A table of mean nearest-neighbour distance and band gap for films that contain indium

We calculated the mean nearest-neighbour distance and band gap of 8 films that contain indium with PBEsol in VASP, and the results are listed below.

| crystal | crystal structure | film | mean nearest-neighbour distance (Å) | band gap (eV) |
|---|---|---|---|---|
| InAu3O2(0001) | R-3m | 10.1 Å | 2.0785 | 0.000 |
| Ga4InSb5(11-20) | R3m | 6.6 Å | 2.6650 | 0.000 |
| InSb2P3(11-20) | P-6m2 | 6.9 Å | 2.5037 | 0.000 |
| Al4In6As5P5(11-20) | – | 10 Å, Al at the surface | 2.5806 | 0.000 |
| GaInN2(11-20) | R-3m | 6.3 Å | 2.0116 | 0.000 |
| InCuO2(11-20) | R-3m | 6.6 Å | 1.8942 | 0.365 |
| InP(10-10) | wurtzite | 14.4 Å | 2.5149 | 0.924 |
| GaIn3P4(010) | Cm | 6.1 Å | 2.4368 | 1.140 |

In this table, the band gap and the mean nearest-neighbour distance show no clear relation to each other. Of all the crystals in the table, Ga4InSb5(11-20) has the largest mean nearest-neighbour distance at 2.6650 Å, while InCuO2(11-20) has the smallest mean nearest-neighbour distance at 1.8942 Å.